### Density and lattice parameter a of crystals of space group P3m1 that contain antimony

We calculated density and lattice parameter a for 13 crystals of space group P3m1 that contain antimony with r2SCAN, using GPAW 26.7.0, and put the results in the table below. Just to be clear, the mean atomic mass comes from the formula, not from the calculations. Keep in mind that some of these crystals exist only on paper, and calculations of this kind can't say whether every one of them can be made.

| crystal | density (g/cm³) | mean atomic mass (u) | a (Å) |
|---|---|---|---|
| Al3SbAs2 | 3.9 | 59 | 4.1324 |
| Ga2SbN | 6.0 | 69 | 3.1663 |
| AlGa2Sb2As | 5.0 | 81 | 4.2452 |
| Al2GaSb3 | 4.6 | 81 | 4.3536 |
| In6Sb2P3N | 5.4 | 87 | 4.2087 |
| In6SbAs5 | 5.6 | 99 | 4.3650 |
| AlGa3In2Sb6 | 5.4 | 100 | 4.4160 |
| Ga3InSb4 | 5.6 | 101 | 4.3862 |
| In3SbAs2 | 5.6 | 103 | 4.4168 |
| GaInSb2 | 5.6 | 107 | 4.4606 |
| Sb8TeSe3 | 6.2 | 112 | 4.1533 |
| In6Sb5As | 5.6 | 114 | 4.5736 |
| GaIn5Sb6 | 5.6 | 115 | 4.5609 |

In6Sb5As has the largest lattice parameter a here, 4.5736 Å. At the other end is Ga2SbN, with 3.1663 Å. There's a general trend here: the higher the mean atomic mass, the larger the lattice parameter a, more or less. One exception is Sb8TeSe3 against In6SbAs5: Sb8TeSe3 has the higher mean atomic mass (112 u versus 99 u), but its lattice parameter a is smaller, 4.1533 Å versus 4.3650 Å. If you split off the 8 crystals that contain indium, their average lattice parameter a is 4.4235 Å, compared with 4.0102 Å for the others.